For 16 crystals of three elements, the minimum direct gap, bulk modulus and elastic constant C13 were computed with PBEsol in GPAW. The table shows them.

| crystal | minimum direct gap (eV) | bulk modulus (GPa) | C13 (GPa) |
|---|---|---|---|
| Y2InN3 (I4/mmm) | 0.7 | 166 | 101 |
| MgAl2Se4 (I-42m) | 2.1 | 39 | 25 |
| Al2BAs3 (P3m1) | 0.4 | 82 | 45 |
| SnSiO4 (I4_1md) | 2.4 | 219 | 158 |
| Tl2IBr (P4/mmm) | 1.4 | 19 | 5 |
| MgHg2Te3 (I-4m2) | 0.2 | 40 | 34 |
| PbAs2O6 (P-31m) | 2.6 | 124 | 67 |
| Si4Ge5Sn (I-4) | 1.1 | 75 | 50 |
| BaMg2Sb2 (P-3m1) | 1.5 | 40 | 23 |
| CsLiTe (P4/nmm) | 2.3 | 18 | 12 |
| Al4GaAs5 (I-4) | 1.6 | 72 | 54 |
| Si2Ge3Sn (I-4m2) | 0.2 | 71 | 48 |
| ZnGeN2 (R-3m) | 1.0 | 222 | 99 |
| BaCaO2 (P-6m2) | 2.9 | 89 | 36 |
| Ca2AsCl (R-3m) | 1.4 | 36 | 21 |
| Be2SeS (I-42d) | 2.6 | 88 | 60 |

The bulk modulus is highest for ZnGeN2 (222 GPa) and lowest for CsLiTe (18 GPa). As a tendency, a higher bulk modulus goes with a higher elastic constant C13. BaCaO2 and Al4GaAs5 go against this. The bulk modulus of BaCaO2 is higher (89 GPa against 72 GPa), but its elastic constant C13 is lower (36 GPa against 54 GPa).